### Selenium-doped crystals: change in volume per atom and distance to the site's neighbours

Here we give calculated change in volume per atom and distance to the site's neighbours for 11 selenium-doped crystals. All values come from r2SCAN runs in the unnamed code.

<table>
<tr><th>crystal</th><th>crystal structure</th><th>defect</th><th>change in volume (%)</th><th>mean distance to neighbours (Å)</th></tr>
<tr><td>RuO2</td><td>P4_2/mnm</td><td>Se-doped, cell of 24 atoms</td><td>5.413</td><td>2.23</td></tr>
<tr><td>WP2</td><td>Cmc2_1</td><td>Se-doped, cell of 36 atoms</td><td>0.698</td><td>2.27</td></tr>
<tr><td>AlN</td><td>wurtzite</td><td>Se-doped, cell of 48 atoms</td><td>4.024</td><td>2.32</td></tr>
<tr><td>NbN</td><td>NiAs type</td><td>Se-doped, cell of 36 atoms</td><td>3.836</td><td>2.41</td></tr>
<tr><td>HfN</td><td>NiAs type</td><td>Se-doped, cell of 48 atoms</td><td>2.906</td><td>2.49</td></tr>
<tr><td>AlP</td><td>zinc blende</td><td>Se-doped, cell of 54 atoms</td><td>0.671</td><td>2.55</td></tr>
<tr><td>Ga7InP8</td><td>I-4m2</td><td>Se-doped, cell of 32 atoms</td><td>1.452</td><td>2.56</td></tr>
<tr><td>Zr3O</td><td>P6_322</td><td>Se-doped, cell of 24 atoms</td><td>4.990</td><td>2.57</td></tr>
<tr><td>SnS</td><td>Pnma</td><td>Se-doped, cell of 32 atoms</td><td>0.678</td><td>2.75</td></tr>
<tr><td>Nb3Te</td><td>Pm-3n</td><td>Se-doped, cell of 32 atoms</td><td>−0.956</td><td>2.91</td></tr>
<tr><td>LaBr3</td><td>P6_3/m</td><td>Se-doped, cell of 24 atoms</td><td>0.403</td><td>3.47</td></tr>
</table>

In this set, the change in volume per atom is largest for Se-doped RuO2 (5.413 %) and smallest for Se-doped Nb3Te (−0.956 %). Crystals with a larger distance to the site's neighbours tend to have a smaller change in volume per atom.

Se-doped Zr3O runs against this trend: its distance to the site's neighbours is larger than that of Se-doped WP2 (2.57 Å against 2.27 Å), yet its change in volume per atom, at 4.990 %, is larger than the 0.698 % of Se-doped WP2. Averaged over the 3 entries that contain nitrogen, the change in volume per atom is 3.589 %. For the rest it is 1.669 %. Se-doped RuO2 and Se-doped WP2 have nearly the same distance to the site's neighbours (2.23 Å and 2.27 Å) but clearly different changes in volume per atom (5.413 % and 0.698 %).